Listed below are 6 crystals of space group R32 together with their effective hole mass and density. These quantities were computed with PBEsol, and the calculations were run in VASP 6.6.1.

```
crystal     hole mass (mₑ)  density (g/cm³)
Sc3BiO6               6.67            5.843
RbBe2BO3F2            2.51            2.940
CaZrGa2O6             1.20            5.692
NaLiNb2O6             2.26            4.611
LaYAl2Se6             0.29            5.503
KBe2BBr2O3            1.48            2.868
```

Among the crystals in the table, Sc3BiO6 has the largest effective hole mass, at 6.67 mₑ, and LaYAl2Se6 has the smallest effective hole mass, at 0.29 mₑ. In the present set, the density offers no clear indication of the effective hole mass.

It should be recognized that such calculations cannot determine whether every crystal listed can actually be prepared. Several are known only from theory.